Crystals with the zinc-blende structure: volume per atom, density and Fermi velocity

The table lists volume per atom, density and Fermi velocity for 11 crystals with the zinc-blende structure. All values were calculated with r2SCAN in the unnamed plane-wave code.

```
crystal  volume per atom (Å³)  density (g/cm³)  mean Fermi velocity (×10⁵ m/s)
NiN                       9.8            6.164                            5.10
CuO                      11.1            5.942                            2.87
ZnN                      11.6            5.697                            4.70
NbC                      14.1            6.175                            5.95
CuS                      17.2            4.609                            5.02
PtSi                     19.5            9.478                            9.99
CuSe                     20.1            5.878                            5.36
CuTe                     24.9            6.375                            6.32
GaSe                     28.4            4.341                            4.16
TlBi                     41.1            8.345                            6.88
NaSb                     41.9            2.868                            3.09
```

Fermi velocity spans from 2.87 ×10⁵ m/s for CuO to 9.99 ×10⁵ m/s for PtSi. So PtSi has the highest Fermi velocity and CuO the lowest Fermi velocity. In most cases, the density is higher when the Fermi velocity is higher. This is a tendency, not a law. Take CuS and CuO. CuS has the higher Fermi velocity, 5.02 ×10⁵ m/s against 2.87 ×10⁵ m/s. But its density is lower, 4.609 g/cm³ against 5.942 g/cm³. In the series CuO 2.87 ×10⁵ m/s, CuS 5.02 ×10⁵ m/s, CuSe 5.36 ×10⁵ m/s, CuTe 6.32 ×10⁵ m/s, only one element is replaced, down the same group. The Fermi velocity grows step by step.